The following table covers 9 films with (11-20) faces and gives their minimum direct gap, surface energy and ionisation energy as calculated with PBEsol in GPAW.

```
crystal            crystal structure   film  minimum direct gap (eV)  surface energy (J/m²)  ionisation energy (eV)
CuAgBrCl(11-20)                 P3m1  7.9 Å                      1.1                   0.05                     5.6
Mg2BrCl3(11-20)                P-6m2  8.6 Å                      3.2                   0.06                     6.7
MgTiNi2Bi2(11-20)                R3m  4.3 Å                      0.4                   1.12                     4.2
Ga3SbAsP(11-20)                 P3m1  4.1 Å                      1.8                   0.53                     5.1
HgZnTe2(11-20)                  P3m1  4.4 Å                      2.1                   0.17                     5.5
SrAl2Si2(11-20)                P-3m1  4.2 Å                      0.9                   0.89                     4.1
CdSiAs2(11-20)                   R3m  4.1 Å                      1.1                   0.30                     5.4
Ga3Sb2As(11-20)                 P3m1  4.2 Å                      1.4                   0.47                     5.0
SrZrBi2(11-20)                  R-3m  4.3 Å                      0.7                   0.63                     4.2
```

The ionisation energy ranges from 4.1 eV for SrAl2Si2(11-20) up to 6.7 eV for Mg2BrCl3(11-20). In general, where the surface energy is higher, the ionisation energy is lower. One exception is Mg2BrCl3(11-20) compared with CuAgBrCl(11-20). Its surface energy is higher (0.06 J/m² against 0.05 J/m²), while its ionisation energy is higher (6.7 eV against 5.6 eV).